**Results for crystals that contain niobium: longitudinal speed of sound and maximum zone-centre phonon frequency without LO shift**

The table below holds the longitudinal speed of sound and maximum zone-centre phonon frequency without LO shift of 15 crystals that contain niobium, obtained from PET-OMat-S calculations performed in UPET.

| crystal | structure | longitudinal speed of sound (km/s) | max. phonon at Γ, no LO shift (cm⁻¹) |
|---|---|---|---|
| TaNbRu2 | P2/m | 5.258 | 230.0 |
| ScNbGa2 | P4/mmm | 5.516 | 239.3 |
| NbMoSi2Ge2 | F222 | 6.577 | 350.4 |
| NbMo5N6 | C2/m | 8.265 | 587.8 |
| Ti2NbMoSi8 | Pmm2 | 6.928 | 445.2 |
| HfTaNbN3 | P2_1/m | 6.071 | 618.0 |
| NbCrN2 | R-3m | 7.743 | 601.7 |
| Nb4VN5 | C2/m | 7.307 | 583.2 |
| TaNbWC3 | Imm2 | 6.651 | 650.7 |
| Nb2CoCuSn2 | P3m1 | 4.765 | 225.5 |
| Ti2TaNbAl12 | Pmmm | 7.102 | 350.7 |
| HfNb2N3 | P2/m | 6.295 | 533.0 |
| Ta3NbAl8 | P3m1 | 5.691 | 546.9 |
| ZrNbSi2 | Pmmm | 5.976 | 388.7 |
| NbFeBi | half-Heusler | 4.897 | 243.1 |

In most cases, the maximum zone-centre phonon frequency without LO shift is higher where the longitudinal speed of sound is higher. The trend does not hold for Ti2TaNbAl12 and HfTaNbN3. Although the longitudinal speed of sound of Ti2TaNbAl12 is higher (7.102 km/s versus 6.071 km/s), its maximum zone-centre phonon frequency without LO shift, 350.7 cm⁻¹, is lower than that of HfTaNbN3, 618.0 cm⁻¹. A further exception is NbMoSi2Ge2: its longitudinal speed of sound is higher than that of Ta3NbAl8 (6.577 km/s against 5.691 km/s), yet its maximum zone-centre phonon frequency without LO shift is lower (350.4 cm⁻¹ against 546.9 cm⁻¹). With similar longitudinal speeds of sound of 6.577 km/s and 6.651 km/s, NbMoSi2Ge2 and TaNbWC3 still differ markedly in maximum zone-centre phonon frequency without LO shift: 350.4 cm⁻¹ against 650.7 cm⁻¹. With 8.265 km/s, NbMo5N6 shows the highest longitudinal speed of sound. Nb2CoCuSn2 shows the lowest, with 4.765 km/s. A mean longitudinal speed of sound of 7.136 km/s is found for the 5 crystals that contain nitrogen, against 5.936 km/s for all others. The calculations leave open whether every crystal listed can be made. A number of them have not been realised outside computation.